In this exercise we look at 8 films that contain carbon. Their surface energy and density of states near the Fermi level were calculated with PBEsol, using the unnamed plane-wave code, and are listed in the table.

```
crystal          crystal structure    film  surface energy (J/m²)  DOS within 0.2 eV of the Fermi level (states/eV per atom)
ZrHf4C5(100)                  C2/m   4.7 Å                   4.35                                                      0.809
WMo4C5(010)                   Amm2   7.2 Å                   3.76                                                      0.453
Ta2C(10-10)              CdI2 type   8.0 Å                   3.94                                                      0.821
Ta2WCN2(010)                  Amm2  13.2 Å                   3.57                                                      0.334
HfTaNbC3(11-20)               P3m1   4.8 Å                   3.80                                                      0.601
Ta2VC3(010)                   Immm  10.9 Å                   1.70                                                      0.448
Ti2VCN2(11-20)                P3m1   8.9 Å                   3.00                                                      0.413
ZrHf2C3(10-10)               P-3m1   5.7 Å                   4.12                                                      0.665
```

For the density of states near the Fermi level, the extremes are Ta2C(10-10) at 0.821 states/eV per atom and Ta2WCN2(010) at 0.334 states/eV per atom. In most cases, a crystal with a higher density of states near the Fermi level also has a higher surface energy.

Compare Ta2VC3(010) with Ta2WCN2(010). The density of states near the Fermi level of Ta2VC3(010) is higher (0.448 states/eV per atom against 0.334 states/eV per atom), while its surface energy is lower (1.70 J/m² against 3.57 J/m²). The density of states near the Fermi level of WMo4C5(010) (0.453 states/eV per atom) is close to that of Ta2VC3(010) (0.448 states/eV per atom). Their surface energy, however, differs clearly: 3.76 J/m² for WMo4C5(010), 1.70 J/m² for Ta2VC3(010). Averaged over the 3 crystals that contain hafnium, the density of states near the Fermi level is 0.692 states/eV per atom, compared with 0.494 states/eV per atom for the rest.